## Density and mean nearest-neighbour distance of crystals that contain magnesium

Using UPET with PET-OMat-S, density and mean nearest-neighbour distance were calculated for 17 crystals that contain magnesium. The table gives the results. The mean atomic mass is not a calculated result. It follows directly from the formula.

| crystal | density (g/cm³) | mean nearest-neighbour distance (Å) | mean atomic mass (u) |
|---|---|---|---|
| La2MgAu2Sn (P3m1) | 8.4 | 2.941 | 136 |
| MgInNi2 (Heusler) | 7.2 | 2.674 | 64 |
| La2MgTl (Heusler) | 6.7 | 3.441 | 127 |
| Mg2PtSi (P6_3/mmc) | 6.6 | 2.667 | 68 |
| Mg2ZnCd2Ni (F222) | 6.0 | 2.672 | 66 |
| MgZnCd2O4 (Amm2) | 5.4 | 2.063 | 47 |
| Mg2Cd3TeSe4 (Cm) | 4.6 | 2.653 | 83 |
| MgZn2O3 (P6_3mc) | 4.6 | 1.999 | 34 |
| Mg3Cd4HgSe4S4 (P3m1) | 4.5 | 2.541 | 73 |
| MgCdSe2 (P3m1) | 4.3 | 2.625 | 74 |
| MgSb (Pbca) | 4.2 | 2.863 | 73 |
| MgZn2CdS4 (Cm) | 3.7 | 2.401 | 49 |
| LiMgAs (P4/nmm) | 3.3 | 2.631 | 35 |
| CaMgAl8Co2 (Cmmm) | 3.1 | 2.526 | 33 |
| CsMgCl3 (P6_3/mmc) | 2.9 | 2.764 | 53 |
| MgS3 (Pmm2) | 2.6 | 2.413 | 30 |
| MgH2 (Pnma) | 1.8 | 1.997 | 9 |

Between MgH2 (1.997 Å) and La2MgTl (3.441 Å) lies the whole spread of mean nearest-neighbour distance in this table. In general, mean nearest-neighbour distance and mean atomic mass go up together here, with a few departures. CsMgCl3 and MgCdSe2 go against this: CsMgCl3 has the larger mean nearest-neighbour distance (2.764 Å against 2.625 Å), yet its mean atomic mass is lower, 53 u against 74 u. MgInNi2 is a further exception: its mean nearest-neighbour distance of 2.674 Å is larger than the 2.541 Å of Mg3Cd4HgSe4S4, yet its mean atomic mass, 64 u, is lower than that of Mg3Cd4HgSe4S4 (73 u).